## A table of maximum zone-centre phonon frequency without LO shift, minimum optical phonon frequency and volume per atom for crystals that contain barium

For 11 crystals that contain barium, the maximum zone-centre phonon frequency without LO shift, minimum optical phonon frequency and volume per atom were calculated with HSE06 in the unnamed code, and the table gathers the results. One column stands apart: the mean atomic mass follows from the composition, not from the calculations.

```
crystal,structure,"max. phonon at Γ, no LO shift (cm⁻¹)",mean atomic mass (u),min. optical phonon at Γ (cm⁻¹),volume per atom (Å³)
BaSi2,CdI2 type,411.40,64,140,25.41
Ba2LaTaO6,C2/m,793.46,69,59,16.09
BaSr3O4,Pm-3m,302.97,58,91,18.23
Ba2SnO4,I4/mmm,606.51,65,87,16.33
BaPb2,CdI2 type,108.18,184,74,37.87
Ba2LaRuO6,P-1,759.41,61,43,15.52
BaGe2,CdI2 type,220.34,94,101,27.81
KBaV2O6,Fm-3m,730.11,37,-292,11.28
BaC2,C2/m,1932.66,54,42,23.29
BaAuSi2Ge,I4mm,308.80,93,92,21.28
BaSn2,CdI2 type,160.01,125,85,35.69
```

As a rule, though not without exceptions, the maximum zone-centre phonon frequency without LO shift is lower where the volume per atom is larger. One pair that goes against it is BaC2 and Ba2SnO4. Although BaC2 has the larger volume per atom, 23.29 Å³ compared with 16.33 Å³, its maximum zone-centre phonon frequency without LO shift of 1932.66 cm⁻¹ is higher than the 606.51 cm⁻¹ of Ba2SnO4. Replacing one element, step by step, by the one below it in the same group lowers the maximum zone-centre phonon frequency without LO shift throughout: BaSi2 411.40 cm⁻¹, BaGe2 220.34 cm⁻¹, BaSn2 160.01 cm⁻¹, BaPb2 108.18 cm⁻¹. At the top stands BaC2, whose maximum zone-centre phonon frequency without LO shift of 1932.66 cm⁻¹ is the highest in the table. At the other end lies BaPb2, at 108.18 cm⁻¹.

Imaginary phonon frequencies appear in the table as negative numbers. Any such entry means the structure, as shown, is not stable.